## Table of maximum atomic spin moment and gap between filled and empty levels for point defects in crystals that contain titanium

The table lists the maximum atomic spin moment and gap between filled and empty levels of 12 point defects in crystals that contain titanium, which we calculate with HSE06 in the unnamed code. These calculations start from structures that we relax beforehand with PBE.

| crystal | crystal structure | defect | max. spin moment of an atom (μB) | gap between filled and empty levels (eV) |
|---|---|---|---|---|
| BaTiO3 | P6_3/mmc | In-doped, cell of 30 atoms | 0.1 | 0.00 |
| Ti3Si3N8 | P-6 | B-doped, cell of 42 atoms | 0.4 | 0.29 |
| Zr2HfTiO8 | Pm | Cu-doped, cell of 48 atoms | 0.8 | 0.29 |
| TiMn2SnO6 | R3 | Bi-doped, cell of 40 atoms | 4.2 | 0.32 |
| PbTiO3 | Cmm2 | P-doped, −2.4% biaxial strain in the (110) plane, cell of 40 atoms | 0.3 | 1.25 |
| Zr3TiO8 | I-42m | Nb-doped, cell of 48 atoms | 0.4 | 1.41 |
| TiO2 | C2/m | 12.5% N | 0.6 | 1.82 |
| ZrTi2Pb3O9 | P4mm | Au-doped, cell of 30 atoms | 0.5 | 1.83 |
| HfTiPb2O6 | P4mm | Ga-doped, cell of 30 atoms | 0.2 | 1.85 |
| BaSr2Ti3O9 | P-3m1 | V-doped, cell of 45 atoms | 0.8 | 2.09 |
| TiSi2O6 | C2 | P-doped, cell of 36 atoms | 0.4 | 2.31 |
| TiCoO3 | R-3 | Hf-doped, cell of 40 atoms | 2.6 | 3.40 |

Sorting by maximum atomic spin moment leaves the gap between filled and empty levels without a clear pattern.